Calculated longitudinal speed of sound, volume per atom, transverse speed of sound and Poisson's ratio of crystals that contain niobium

Below are the longitudinal speed of sound, volume per atom, transverse speed of sound and Poisson's ratio of 13 crystals that contain niobium. All values were calculated at the MACE-MPA-0 level with MACE 0.3.16.

```
crystal	longitudinal speed of sound (km/s)	volume per atom (Å³)	transverse speed of sound (km/s)	Poisson's ratio
ZrTi2NbSi4 (Pm)	7.34	15.75	4.21	0.254
K2NbBiO6 (Fm-3m)	6.54	14.40	3.93	0.218
TiNbAlC (P-6m2)	7.24	14.36	4.20	0.247
Rb2KTa2NbO9 (P3m1)	4.72	13.73	2.31	0.342
TaNbH2O6 (C2/c)	4.26	13.21	2.03	0.353
NbSiN2 (P3m1)	8.19	11.32	4.31	0.308
Ta3Nb2C5 (C2/m)	7.39	11.30	4.18	0.265
HfNb3N4 (Pm-3m)	6.54	11.22	2.73	0.394
Ta3Nb3CN5 (Cm)	6.96	10.89	3.83	0.283
TaNb2VC4 (R3m)	7.98	10.81	4.57	0.256
NbAlO4 (Cmmm)	8.33	10.70	4.56	0.285
Nb2V2MoC5 (R-3m)	8.70	10.27	4.80	0.281
Ti5NbN6 (C2/m)	8.78	9.76	5.04	0.255
```

Of the crystals listed, Ti5NbN6 has the highest longitudinal speed of sound, at 8.78 km/s, while TaNbH2O6 has the lowest, at 4.26 km/s. There is a general tendency for the transverse speed of sound to be higher in crystals whose longitudinal speed of sound is higher, with some departures. Compare NbSiN2 with TaNb2VC4. The longitudinal speed of sound is 8.19 km/s for NbSiN2 and 7.98 km/s for TaNb2VC4, so it is higher for NbSiN2, yet the transverse speed of sound of NbSiN2, 4.31 km/s, is lower than the 4.57 km/s of TaNb2VC4.

As a caveat, the calculations do not demonstrate that all of these crystals can be produced. Some of them have so far been described only on paper.